### Calculated maximum atomic spin moment and density of states near the Fermi level of zinc-doped crystals

Below are the maximum atomic spin moment and density of states near the Fermi level of 12 zinc-doped crystals. These were computed, not measured. We used PBE as run in Quantum ESPRESSO 7.5.

| crystal | crystal structure | defect | max. spin moment of an atom (μB) | DOS within 0.4 eV of the Fermi level (states/eV per atom) |
|---|---|---|---|---|
| Ni3Pt | Cu3Au type | Zn-doped, cell of 32 atoms | 0.64 | 1.5 |
| Ni | fcc | Zn-doped, cell of 27 atoms | 0.71 | 1.5 |
| FePd3 | Cu3Au type | Zn-doped, cell of 32 atoms | 3.35 | 0.9 |
| CoNiCu2 | Cm | Zn-doped, cell of 24 atoms | 1.72 | 0.9 |
| FePd | R-3m | Zn-doped, cell of 32 atoms | 2.98 | 0.9 |
| FeAuPd6 | P4/mmm | Zn-doped, cell of 32 atoms | 3.36 | 0.9 |
| FeNi3 | Cu3Au type | Zn-doped, cell of 32 atoms | 2.94 | 0.8 |
| HfFe2 | cubic Laves | Zn-doped, cell of 24 atoms | 1.92 | 0.8 |
| CrNiAs | P-62m | Zn-doped, cell of 27 atoms | 3.00 | 0.6 |
| InCoO3 | P6_3/mmc | Zn-doped, cell of 30 atoms | 1.38 | 0.5 |
| Al2CoNi | P4/mmm | Zn-doped, cell of 32 atoms | 0.50 | 0.5 |
| Cr2CuS4 | spinel | Zn-doped, cell of 28 atoms | 2.56 | 0.4 |

No clear pattern connected density of states near the Fermi level with maximum atomic spin moment among these crystals. Among the crystals that contain palladium, 3 in all, the maximum atomic spin moment averaged 3.23 μB. The remaining crystals averaged 1.71 μB.